### Calculated band gaps of crystals of space group R-3

The 7 crystals of space group R-3 below are listed with their band gaps, computed by LDA in SIESTA. All calculations use structures previously relaxed with rev-vdW-DF2. The mean atomic mass is not a calculated result. It follows from the chemical formula.

```
crystal  mean atomic mass (u)  band gap (eV)
GeSiO3                     30           2.79
HfSnO3                     69           2.25
CrBr3                      73           1.12
CdPTe3                    105           0.31
MnPSe3                     65           0.00
TiCl3                      39           0.00
FePTe3                     94           0.00
```

Sorting by mean atomic mass does not bring the values of band gap into any recognizable order. Averaged over the 3 crystals that contain phosphorus, the band gap is 0.10 eV. The average over the others is 1.54 eV.